## Computed volume per atom, band gap and density of crystals that contain phosphorus

For 10 crystals that contain phosphorus, the volume per atom, band gap and density were computed at the PBEsol+D3 level with GPAW. The values are given in the table. Values of the mean atomic mass were taken from the formula of each crystal rather than from the calculations. Band gaps calculated with PBEsol+D3 are usually smaller than measured ones.

| crystal | mean atomic mass (u) | volume per atom (Å³) | band gap (eV) | density (g/cm³) |
|---|---|---|---|---|
| GaP (wurtzite) | 50.35 | 20.315 | 1.33 | 4.1 |
| Ga4BiP3 (P-43m) | 72.60 | 22.611 | 0.00 | 5.3 |
| GaInAsP (I2_12_12_1) | 72.61 | 23.664 | 0.49 | 5.1 |
| AlBPN (P-6m2) | 20.69 | 14.804 | 0.71 | 2.3 |
| Al2GaPN2 (P2_1) | 30.45 | 13.374 | 2.63 | 3.8 |
| Ga4SbP3 (P-43m) | 61.70 | 22.081 | 0.41 | 4.6 |
| Al3GaP4 (P-43m) | 34.32 | 20.265 | 1.49 | 2.8 |
| Al2Ga2AsP3 (Amm2) | 45.16 | 20.834 | 1.25 | 3.6 |
| Ga4AsP3 (P-43m) | 55.84 | 20.859 | 1.20 | 4.4 |
| Ga2BP3 (Cmc2_1) | 40.53 | 16.832 | 1.05 | 4.0 |

A higher mean atomic mass was, as a rule, accompanied by a larger volume per atom. Against this tendency, the mean atomic mass of GaP (50.35 u) exceeded that of Al2Ga2AsP3 (45.16 u), while the volume per atom of GaP, at 20.315 Å³, was smaller than that of Al2Ga2AsP3, at 20.834 Å³. Of the crystals listed, GaInAsP had the largest volume per atom (23.664 Å³) and Al2GaPN2 the smallest (13.374 Å³). For the 4 crystals that contain aluminium, the mean volume per atom came to 17.319 Å³. For the remaining crystals it came to 21.060 Å³. The volume per atom increased monotonically down the group in the series Ga4AsP3 20.859 Å³, Ga4SbP3 22.081 Å³, Ga4BiP3 22.611 Å³.